Calculated electron affinity, minimum direct gap and mean nearest-neighbour distance of films with (10-10) faces that contain tellurium

We ran PBE calculations in GPAW 26.7.0 for 13 films with (10-10) faces that contain tellurium and report their electron affinity, minimum direct gap and mean nearest-neighbour distance in the following table.

| crystal | crystal structure | film | electron affinity (eV) | minimum direct gap (eV) | mean nearest-neighbour distance (Å) |
|---|---|---|---|---|---|
| CdTe(10-10) | wurtzite | 12.1 Å | 4.1 | 1.21 | 2.80 |
| GeTe(10-10) | – | 7 Å, Te at the surface | 4.1 | 0.43 | 2.80 |
| Ge2TeSe(10-10) | – | 7 Å, Se at the surface | 4.5 | 0.16 | 2.77 |
| HgTe(10-10) | P3_221 | 15.1 Å | 4.3 | 0.87 | 2.74 |
| MgTe(10-10) | wurtzite | 8.0 Å | 3.3 | 2.50 | 2.74 |
| Ge2TeS(10-10) | – | 7 Å, S at the surface | 4.7 | 0.16 | 2.70 |
| Cd2TeSe(10-10) | – | 8 Å, Te at the surface | 4.1 | 0.99 | 2.69 |
| Mg3Te2Se(10-10) | – | 12 Å, Se at the surface | 3.5 | 2.45 | 2.66 |
| Mg3Te2S(10-10) | – | 12 Å, S at the surface | 3.4 | 2.37 | 2.61 |
| ZnTe(10-10) | wurtzite | 3.8 Å | 3.3 | 2.10 | 2.60 |
| Mg3Cd3Te2SeS3(10-10) | P31m | 19.5 Å | 4.4 | 1.50 | 2.54 |
| Zn3TeSe2(10-10) | – | 10 Å, Te at the surface | 3.8 | 1.09 | 2.48 |
| BeTe(10-10) | wurtzite | 13.8 Å | 3.2 | 2.35 | 2.41 |

If we take only the 3 crystals that contain germanium, the mean minimum direct gap is 0.25 eV, compared with 1.74 eV for the remaining ones. As a rule, the electron affinity tends to be smaller where the minimum direct gap is larger. An example that does not fit is Mg3Cd3Te2SeS3(10-10), whose minimum direct gap (1.50 eV) is larger than that of GeTe(10-10) (0.43 eV), although its electron affinity (4.4 eV) is larger than that of GeTe(10-10) (4.1 eV).